Here are 10 films that contain zinc. We calculated their surface energy and work function with LDA, using GPAW.

| crystal | crystal structure | film | surface energy (J/m²) | work function (eV) |
|---|---|---|---|---|
| CaZnBeGe2(100) | P4/nmm | 4.0 Å | 1.1 | 4.1 |
| Mg2ZnO3(10-10) | P-3m1 | 7.7 Å | 2.9 | 4.2 |
| NaZn2Ga2(100) | I4/mmm | 5.9 Å | 0.8 | 3.8 |
| MnZn2Ni(110) | P4/mmm | 5.6 Å | 2.0 | 4.8 |
| MgZnO2(010) | Cmmm | 15.4 Å | 3.5 | 5.2 |
| Zr4ZnPt(100) | C2/m | 10.7 Å | 2.2 | 4.1 |
| ZnSnSb2(110) | I-42d | 6.6 Å | 0.6 | 4.9 |
| ZnPd(11-20) | R-3m | 5.7 Å | 1.7 | 4.9 |
| MnZnTe2(001) | Pnnm | 4.2 Å | 0.3 | 5.1 |
| LiZn(001) | Fd-3m | 8.9 Å | 1.1 | 3.5 |

For the work function, the two ends are MgZnO2(010) at 5.2 eV and LiZn(001) at 3.5 eV. The surface energy doesn't tell you much about the work function here. They aren't related in any clear way.